The table lists the gap between filled and empty levels and maximum atomic spin moment of 9 point defects in crystals that contain nitrogen, calculated with AM05 in VASP. All structures used here had first been relaxed with PBE.

```
crystal	crystal structure	defect	gap between filled and empty levels (eV)	max. spin moment of an atom (μB)
Si5Ge7N16	P1	C-doped, cell of 28 atoms	0.71	0.37
Ge3N4	I-43d	C-doped, cell of 28 atoms	0.60	0.36
Si5GeN8	Pm	Si vacancy (site 5 of 5), cell of 27 atoms	0.00	0.64
BaSi6N8	Imm2	C-doped, cell of 30 atoms	0.44	0.33
NaH2N	Fddd	C-doped, cell of 32 atoms	1.21	0.39
SiGe5N8	Pm	C-doped, cell of 28 atoms	0.44	0.37
Mg3BN3	P6_3/mmc	Zn-doped, cell of 56 atoms	0.00	0.10
Si2GeN4	P1	Sb-doped, cell of 28 atoms	0.14	0.22
Si3GeSn2N8	Pm	Sn vacancy (site 2 of 2), cell of 27 atoms	0.00	0.57
```

The gap between filled and empty levels does not follow the maximum atomic spin moment in any recognisable way within this table. A mean maximum atomic spin moment of 0.42 μB is found for the 6 crystals that contain germanium, compared with 0.27 μB for the rest.